For 12 crystals of space group P3m1 that contain sulfur, the table gives the minimum direct gaps as obtained from r2SCAN+D3(BJ) calculations carried out with GPAW. These calculations start from structures relaxed with PBEsol, not with the method used for the properties themselves. The mean atomic mass in the table is not a result of the calculations but follows directly from the chemical formula.

```json
[
  {"crystal": "MgBeCdS3", "minimum direct gap (eV)": 2.696, "mean atomic mass (u)": 40},
  {"crystal": "ZnHgS2", "minimum direct gap (eV)": 0.931, "mean atomic mass (u)": 83},
  {"crystal": "Mg3Cd3Se5S", "minimum direct gap (eV)": 1.849, "mean atomic mass (u)": 70},
  {"crystal": "Zn2Hg2SeS3", "minimum direct gap (eV)": 0.322, "mean atomic mass (u)": 88},
  {"crystal": "Be3Cd3Se5S", "minimum direct gap (eV)": 1.599, "mean atomic mass (u)": 66},
  {"crystal": "CdHgSeS", "minimum direct gap (eV)": 0.323, "mean atomic mass (u)": 106},
  {"crystal": "Cd3HgTe2SeS", "minimum direct gap (eV)": 0.191, "mean atomic mass (u)": 113},
  {"crystal": "Cd3Hg3Se5S", "minimum direct gap (eV)": 0.170, "mean atomic mass (u)": 114},
  {"crystal": "Zn3Cd3Se5S", "minimum direct gap (eV)": 1.360, "mean atomic mass (u)": 80},
  {"crystal": "ZnCdSeS", "minimum direct gap (eV)": 1.162, "mean atomic mass (u)": 72},
  {"crystal": "MgZnCdS3", "minimum direct gap (eV)": 2.306, "mean atomic mass (u)": 50},
  {"crystal": "Zn2HgSeS2", "minimum direct gap (eV)": 1.087, "mean atomic mass (u)": 79}
]
```

Of the crystals listed, MgBeCdS3 has the largest minimum direct gap, 2.696 eV, and Cd3Hg3Se5S the smallest, 0.170 eV. Crystals with a larger minimum direct gap tend to have a lower mean atomic mass, although the trend is not without exceptions.

The trend does not hold for Mg3Cd3Se5S and Be3Cd3Se5S. With 1.849 eV, Mg3Cd3Se5S has the larger minimum direct gap (against 1.599 eV for Be3Cd3Se5S), but its mean atomic mass is higher: 70 u against 66 u. The mean minimum direct gap is 2.284 eV for the 3 crystals that contain magnesium and 0.794 eV for all other crystals in the table.

Calculations of this kind cannot tell us whether all of these crystals can actually be made, and some of them exist only on paper.